Crystals of three elements: minimum direct gaps

This table lists the minimum direct gaps of 9 crystals of three elements, calculated with PBE in GPAW with local orbitals. The geometries used here were obtained from an earlier relaxation with PBEsol. Unlike the other columns, the mean atomic mass is obtained from the formula alone.

```
crystal,structure,minimum direct gap (eV),mean atomic mass (u)
TiSi3O8,Cmmm,1.65,21.68
TiSi3C4,P3m1,1.12,22.52
SiGeO4,Pmn2_1,2.71,27.45
MgZnO2,Pmn2_1,1.84,30.42
HfSiC2,P6_3mc,1.05,57.65
Cu2BrCl,Pmc2_1,0.38,60.61
Al4Sb3P,Cm,0.46,63.02
In4AsP3,P-4m2,0.42,78.39
Pb3TeSe2,P2_1/m,0.47,151.19
```

Across the table, the minimum direct gap mostly falls as the mean atomic mass rises, though not in every case. One case that departs from this is Pb3TeSe2, whose mean atomic mass of 151.19 u exceeds the 60.61 u of Cu2BrCl, while its minimum direct gap of 0.47 eV is larger than the 0.38 eV of Cu2BrCl. Values of the minimum direct gap lie between 0.38 eV, for Cu2BrCl, and 2.71 eV, for SiGeO4. Separating the 3 crystals that contain oxygen from the others gives mean values of the minimum direct gap of 2.07 eV and 0.65 eV, respectively.